Point defects in crystals that contain tellurium: outward shift of the neighbours and defect formation energy

Here we look at 7 point defects in crystals that contain tellurium. For each one, the table gives the outward shift of the neighbours and defect formation energy, calculated with rev-vdW-DF2 using Quantum ESPRESSO 7.5.

| crystal | crystal structure | defect | mean outward shift of neighbours (Å) | defect formation energy (eV) |
|---|---|---|---|---|
| GeBiSbTe4 | R3m | Bi vacancy, cell of 27 atoms | -0.1 | 2.0 |
| TiMoTe4 | P-6m2 | Mo-on-Ti antisite, +1.5% biaxial strain in the (0001) plane, cell of 24 atoms | 0.0 | 1.6 |
| MoTeSe | P-6m2 | Mo vacancy (next to 6 Te), cell of 23 atoms | -0.1 | 2.5 |
| WMoTe2S2 | P3m1 | W vacancy, cell of 23 atoms | 0.0 | 3.0 |
| ScGe2SbTe5 | P3m1 | Sc vacancy, cell of 35 atoms | 0.0 | 4.4 |
| Pt5TeSe8S | P3m1 | Pt vacancy (site 2 of 5), cell of 44 atoms | 0.1 | 2.4 |
| TaWTeS3 | P3m1 | W vacancy, cell of 23 atoms | 0.0 | 3.0 |

The highest defect formation energy belongs to the Sc vacancy in ScGe2SbTe5 (4.4 eV), and the lowest to the Mo-on-Ti antisite in TiMoTe4 (1.6 eV). The outward shift of the neighbours does not follow the defect formation energy in any clear way for these crystals. A quick note on the defects: they are neutral, and the energies refer to atoms exchanged with the pure elements.